### Overview of distance to the site's neighbours and change in volume per atom in point defects in crystals that contain gold

The table lists the distance to the site's neighbours and change in volume per atom of 10 point defects in crystals that contain gold, calculated with CHGNet 0.3.0 in the chgnet package.

| crystal | crystal structure | defect | mean distance to neighbours (Å) | change in volume (%) |
|---|---|---|---|---|
| CrAuO2 | R-3m | 25% Zn | 1.99 | -0.7 |
| KNa2AuO2 | Pnnm | 12.5% Cl | 2.78 | 10.8 |
| CuAuSn8 | C222 | Li-doped, cell of 40 atoms | 3.01 | 1.6 |
| AgAu2Pt3 | C2 | 5.56% Li | 2.87 | -0.3 |
| CuAuO | Cmme | Co-doped, cell of 24 atoms | 1.89 | 0.3 |
| AuSn | NiAs type | 4.17% Ag | 2.98 | -0.2 |
| LuAu | CsCl type | 6.25% Zr | 3.05 | -0.5 |
| ZnAu3 | Cmce | 4.17% In | 2.97 | 1.3 |
| Au | fcc | 3.7% Ga | 2.90 | -0.5 |
| MgAuSb | I-4m2 | Te-doped, −2% biaxial strain in the (001) plane, cell of 24 atoms | 2.89 | 0.6 |

Across the table, knowing the change in volume per atom of a crystal says little about its distance to the site's neighbours. The 3 crystals that contain oxygen have a mean distance to the site's neighbours of 2.22 Å, the others a mean of 2.95 Å.